Below are the maximum gap near the Fermi level and change in volume per atom of 11 point defects in crystals that contain oxygen. All values come from PBEsol calculations run in GPAW.

```
crystal    crystal structure                                                             defect  max. gap near the Fermi level (eV)  change in volume (%)
HfCdB2O6                 R-3                                         Bi-doped, cell of 40 atoms                               3.640                  3.98
CaCO3                   R-3c                                                             25% Cu                               3.469                 −5.98
YVO4                I4_1/amd                                          W-doped, cell of 36 atoms                               2.994                  1.41
ZrHf2TiO8                 Pm                                         In-doped, cell of 24 atoms                               2.915                  1.21
TeSO6                    R-3                                          V-doped, cell of 32 atoms                               1.527                 −0.65
B6O                     R-3m                                                            12.5% N                               1.079                  0.21
WO3                   P4/nmm                                                           12.5% Ti                               1.001                  0.11
La2O3                 P6/mmm  N-doped, +2% biaxial strain in the (0001) plane, cell of 30 atoms                               0.759                  0.42
GeO2                P4_2/mnm                                         Sb-doped, cell of 24 atoms                               0.737                  5.47
ZnO              zinc blende                                                           6.25% Cl                               0.601                  4.17
Cu2O                   Pn-3m                                                            12.5% N                               0.532                 −0.52
```

Sorting by maximum gap near the Fermi level does not produce any recognizable order in the change in volume per atom. The maximum gap near the Fermi level ranges from 0.532 eV for Cu2O with 12.5% N to 3.640 eV for Bi-doped HfCdB2O6.